Below are 11 crystals of space group Pmm2. For each one, the table gives Fermi velocity and longitudinal speed of sound. The values come from PBE calculations in VASP 6.6.1.

| crystal | mean Fermi velocity (×10⁵ m/s) | longitudinal speed of sound (km/s) |
|---|---|---|
| InCdAg2 | 11.413 | 3.182 |
| InAuPdPt | 8.303 | 3.718 |
| NiPdGe2 | 6.078 | 4.473 |
| AgIrW2 | 3.847 | 4.891 |
| CuIrW2 | 3.958 | 4.930 |
| NiCuIrRu | 3.000 | 5.369 |
| PtIrWMo | 5.212 | 5.447 |
| ZrWC2 | 2.890 | 6.064 |
| WMoSiN | 3.690 | 6.071 |
| TaMoN2 | 4.355 | 6.965 |
| VWC2 | 2.914 | 7.293 |

Compare Fermi velocity and longitudinal speed of sound. In most cases, the crystal with the higher Fermi velocity has the lower longitudinal speed of sound. Compare TaMoN2 with NiCuIrRu. TaMoN2 has the higher Fermi velocity: 4.355 ×10⁵ m/s against 3.000 ×10⁵ m/s. Its longitudinal speed of sound is higher, though: 6.965 km/s against 5.369 km/s. The highest longitudinal speed of sound in the table belongs to VWC2. The lowest belongs to InCdAg2.